**Table of band gaps for crystals of two elements**

This table holds calculated values, not measured ones: the band gaps of 12 crystals of two elements, obtained with LAK in VASP. For the structures themselves I relied on a prior relaxation with PBE+D3(BJ). I did not calculate the mean atomic mass. It comes directly from the chemical formula.

```
crystal           mean atomic mass (u)  band gap (eV)
CdI2 (CdI2 type)                 122.1           2.91
ZrS2 (CdI2 type)                  51.8           1.14
HfS2 (P6_3mc)                     80.9           1.52
InTe (R3m)                       121.2           0.68
Sb2Se3 (Pnma)                     96.1           1.15
P2Se3 (P2_1/c)                    59.8           1.89
HfSe2 (Pca2_1)                   112.1           1.28
BiI3 (R-3)                       147.4           2.82
HgSe (P3_221)                    139.8           1.03
PdS2 (Pbca)                       56.8           0.00
HfS3 (P2_1/m)                     68.7           1.67
HfSe2 (fluorite)                 112.1           0.00
```

I find almost the same band gap for ZrS2 and Sb2Se3, 1.14 eV against 1.15 eV, while the mean atomic mass differs clearly: 51.8 u against 96.1 u. The band gap and the mean atomic mass do not appear to be related in any clear way here.